For 8 crystals that contain beryllium we have calculated the density, band gap and volume per atom with optB86b-vdW, and the runs were done in VASP 6.6.1. The results are tabulated below. The column of mean atomic mass comes from the chemical formula, not from the calculations.

```
crystal       structure  density (g/cm³)  mean atomic mass (u)  band gap (eV)  volume per atom (Å³)
Be2C       antifluorite             2.45                    10            1.2                 6.793
BeS         zinc blende             2.36                    21            3.1                14.421
BeS            wurtzite             2.36                    21            3.7                14.444
BeS               P-3m1             2.17                    21            3.6                15.729
BeS           NiAs type             2.76                    21            1.5                12.371
Be2SiSnP4           I-4             3.28                    36            0.9                18.279
BePd          CsCl type             8.57                    58            0.0                11.184
BeCdSeS            P3m1             4.60                    58            0.9                20.974
```

Where the band gap is larger, the density is mostly lower, though not in every case. It does not hold for BeS (wurtzite) against BeS (P-3m1): band gap 3.7 eV against 3.6 eV, but density 2.36 g/cm³ against 2.17 g/cm³, so the density of BeS (wurtzite) is higher. Averaged over the 5 crystals that contain sulfur, the band gap is 2.6 eV. For the remainder the average is 0.7 eV.